Listed here are 13 films that contain germanium and their work function and density of states near the Fermi level, each value calculated by the unnamed code with r2SCAN. Structures were relaxed beforehand with PBEsol.

```
crystal,crystal structure,film,work function (eV),DOS within 0.2 eV of the Fermi level (states/eV per atom)
NiPdGe(100),Pmn2_1,3.9 Å,4.761,0.89
NbW2SiGe5(010),Cm,9.3 Å,4.261,0.64
CoGe(100),C2/m,11.4 Å,4.507,0.62
NiPtSiGe(100),Pmn2_1,3.5 Å,4.944,0.62
Ni4SiGe(010),Pmn2_1,15.0 Å,4.712,0.55
TiVGe4(110),F222,6.4 Å,4.486,0.54
TiWSi2Ge2(110),F222,8.2 Å,4.274,0.52
NiPd2IrGe2(100),P4/nmm,5.6 Å,4.800,0.51
NiPdSiGe(100),Pmn2_1,3.4 Å,4.751,0.50
W3Si4Ge2(010),C2/m,4.6 Å,4.604,0.48
NiPdGe2(100),–,"9 Å, Ni at the surface",4.697,0.46
AlNi4Ge3(001),–,"12 Å, Al at the surface",3.955,0.30
Si2Ge3Pb(010),Imm2,12.2 Å,4.847,0.19
```

The highest density of states near the Fermi level belongs to NiPdGe(100) (0.89 states/eV per atom), the lowest density of states near the Fermi level to Si2Ge3Pb(010) (0.19 states/eV per atom). Work function and density of states near the Fermi level are not clearly related here. With work function at 4.761 eV for NiPdGe(100) and 4.751 eV for NiPdSiGe(100), density of states near the Fermi level still separates them: 0.89 states/eV per atom and 0.50 states/eV per atom.